## A comparison of volume per atom and formation energy in crystals of three elements

This section looks at 21 crystals of three elements. For each of them, the volume per atom and formation energy were calculated with LDA, using GPAW 26.7.0.

```
crystal          structure  volume per atom (Å³)  formation energy (eV/atom)
YAuPb         half-Heusler                24.686                      -0.821
Nb3AsP2               Fdd2                15.768                      -1.000
In4As3P                 Pc                26.532                      -0.212
V3Al3N8                P-6                12.076                      -1.120
BaCO3                  R32                16.165                      -2.469
HgAs2O6              P-31m                11.243                      -1.326
TlCu2Se2            I4/mmm                19.346                      -0.218
ZnBeO2              Pmn2_1                 8.746                      -2.298
B2SbN                P-6m2                17.005                       1.570
ZrTiSi4               Amm2                14.851                      -0.705
AlGa3P4              P-43m                20.081                      -0.442
PtIrGe2             Pmn2_1                15.366                      -0.465
Al4SbP3               Pmm2                21.889                      -0.456
SiPbC2               P-6m2                17.339                       1.573
LiAgSe        half-Heusler                18.394                      -0.570
Ga2AsP               I-42d                21.154                      -0.350
SiGeO4             P-42_1m                 8.484                      -2.534
WMoO6                 P4mm                13.412                      -2.406
Al3As2P              I-4m2                21.584                      -0.510
TiClF3    cubic perovskite                11.868                      -2.631
Zr3SiO8               R-3m                10.072                      -3.499
```

The highest formation energy is found for SiPbC2 and the lowest for Zr3SiO8, with values of 1.573 eV/atom and -3.499 eV/atom. On the whole, the formation energy tends to be higher where the volume per atom is larger. An exception is YAuPb: its volume per atom is larger than that of B2SbN (24.686 Å³ against 17.005 Å³), yet its formation energy is lower (-0.821 eV/atom against 1.570 eV/atom). For the crystals that contain oxygen, 6 in total, the mean formation energy is -2.422 eV/atom. For the rest it is -0.424 eV/atom.